Calculated Fermi velocity, density and volume per atom of crystals that contain germanium

Calculations with LDA, carried out in VASP, provide the Fermi velocity, density and volume per atom of the 9 crystals that contain germanium listed below.

```
crystal      structure  mean Fermi velocity (×10⁵ m/s)  density (g/cm³)  volume per atom (Å³)
GeH           P4_2/mmc                          11.406             5.36                11.399
MnAgPtGe         F-43m                           5.075            12.04                14.845
HfZn2Ge         P4/mmm                           7.557            10.33                15.354
TiNbGe2           Amm2                           5.123             7.42                16.002
Ge3Sn            Fm-3m                          12.233             6.94                20.125
CoGeTe2           C2/m                           5.638             7.95                20.200
EuGe2           P6/mmm                           3.230             7.73                21.288
MgInGe    half-Heusler                           8.196             5.05                23.206
GeSb            P4/mmm                          12.267             6.72                24.027
```

The density ranges from 5.05 g/cm³ for MgInGe to 12.04 g/cm³ for MnAgPtGe. The data indicate that density and Fermi velocity tend to move in opposite directions. A higher density is mostly accompanied by a lower Fermi velocity. One exception is HfZn2Ge, compared with TiNbGe2. Although the density of HfZn2Ge is higher (10.33 g/cm³ against 7.42 g/cm³), its Fermi velocity (7.557 ×10⁵ m/s) is higher than that of TiNbGe2 (5.123 ×10⁵ m/s).